### Ionisation energy, electron affinity and minimum direct gap of films that contain cadmium

Here are ionisation energy, electron affinity and minimum direct gap for 17 films that contain cadmium. All values come from PBE calculations run in Quantum ESPRESSO. The crystal structures were relaxed beforehand with PBEsol.

\begin{tabular}{lrrrrr}
\hline
crystal & crystal structure & film & ionisation energy (eV) & electron affinity (eV) & minimum direct gap (eV) \\
\hline
CdO(110) & zinc blende & 9.0 Å & 5.63 & 5.1 & 0.51 \\
Cd2TeSe(11-20) & P3m1 & 8.9 Å & 5.53 & 4.0 & 1.56 \\
MgCdSe2(11-20) & R-3m & 7.9 Å & 5.03 & 4.4 & 0.60 \\
ZnCdHgS3(11-20) & P3m1 & 8.0 Å & 5.87 & 4.4 & 1.48 \\
HgCdTe2(11-20) & R3m & 9.2 Å & 5.03 & 4.1 & 0.97 \\
CdPbSeS(11-20) & R3m & 4.0 Å & 5.09 & 3.3 & 2.19 \\
CdHg2Te3(010) & Imm2 & 20.7 Å & 4.95 & 4.6 & 0.35 \\
Cd5Te2S3(110) & – & 10 Å, Te at the surface & 4.88 & 4.0 & 0.93 \\
CdAs(010) & – & 8 Å, As at the surface & 4.55 & 3.9 & 0.75 \\
CdSe(10-10) & wurtzite & 3.7 Å & 5.53 & 3.8 & 1.72 \\
CdSO4(100) & Pmn2\_1 & 13.0 Å & 7.61 & 4.6 & 3.44 \\
CdHgTeS(11-20) & R3m & 8.7 Å & 5.32 & 4.4 & 0.94 \\
Cd2BiAs(010) & – & 8 Å, Bi at the surface & 4.05 & 3.8 & 0.38 \\
MgCd3O4(010) & Amm2 & 13.0 Å & 5.48 & 4.9 & 0.56 \\
ZnCdSeS(11-20) & P3m1 & 8.1 Å & 5.96 & 4.0 & 2.00 \\
MgCd2O3(11-20) & P3m1 & 6.9 Å & 5.64 & 4.5 & 1.18 \\
MgZnCd2S4(11-20) & P3m1 & 10.0 Å & 6.00 & 3.9 & 2.15 \\
\hline
\end{tabular}

CdSO4(100) comes out with the highest ionisation energy, 7.61 eV. The lowest ionisation energy belongs to Cd2BiAs(010), at 4.05 eV. In most cases the crystal with the higher ionisation energy also has the larger minimum direct gap. CdO(110) and HgCdTe2(11-20) don't fit this. The ionisation energy of CdO(110) is higher (5.63 eV vs. 5.03 eV), but its minimum direct gap of 0.51 eV is smaller than the 0.97 eV of HgCdTe2(11-20). MgCdSe2(11-20) and CdPbSeS(11-20) have nearly the same ionisation energy (5.03 eV and 5.09 eV) but clearly different minimum direct gaps: 0.60 eV and 2.19 eV. Among the crystals, 4 contain oxygen. Their mean ionisation energy is 6.09 eV, against 5.21 eV for the remaining ones.